For 6 crystals of space group P6_3/mmc that contain copper, the table shows density and band gap. These are results of PW91 calculations run in SIESTA. The column of mean atomic mass needs no calculation, only the formula. Measured band gaps are usually larger than those from PW91.

```
crystal,mean atomic mass (u),density (g/cm³),band gap (eV)
GaCu3,65.09,8.511,0.000
AlCuO2,30.63,4.957,1.844
InCuO2,52.59,6.052,0.145
ZrCuPb,120.66,9.995,0.000
GaCuO2,41.32,6.003,0.750
InCu2,80.64,8.658,0.000
```

Broadly, as the band gap rises here, the mean atomic mass falls. The 3 crystals that contain oxygen have a mean band gap of 0.913 eV. The others average 0.000 eV. Along AlCuO2 1.844 eV, GaCuO2 0.750 eV, InCuO2 0.145 eV only one element changes, moving down its group. Each step lowers the band gap.